## Computed density and minimum optical phonon frequency across crystals of space group Cm that contain oxygen

Below are 16 crystals of space group Cm that contain oxygen with their density and minimum optical phonon frequency, as calculated using MACE with MACE-MPA-0.

```
crystal	density (g/cm³)	min. optical phonon at Γ (cm⁻¹)
Sc2AlGaS5O	3.21	-135.96
Zn2MoSiO7	4.35	-35.79
Y3TiO6	4.78	84.76
Mg2Zn3CdO6	4.83	59.89
ZnCdGe2O4	5.00	46.59
Lu2AlGaS5O	5.20	-225.39
HfTi2WO8	5.98	72.96
Y2TaPO8	6.01	-445.39
LuAlGa2O6	6.18	71.56
Y2TaAsO8	6.21	91.71
Y2TaSbO8	6.23	84.10
LaScTa2O8	6.71	64.31
LaLuY2O6	6.80	68.83
Ta3NbO8	7.82	51.05
LaBi3O8	7.99	31.23
NiSnBi2O6	8.10	-39.58
```

Of all entries, Y2TaAsO8 has the highest minimum optical phonon frequency at 91.71 cm⁻¹, while Y2TaPO8 has the lowest at -445.39 cm⁻¹. No clear relation between density and minimum optical phonon frequency shows up in this table. Negative entries in the phonon frequency table denote imaginary frequencies. Any such entry means the structure is not stable in this form. Whether every crystal listed here can actually be made is not something these calculations establish. Some of them exist only on paper.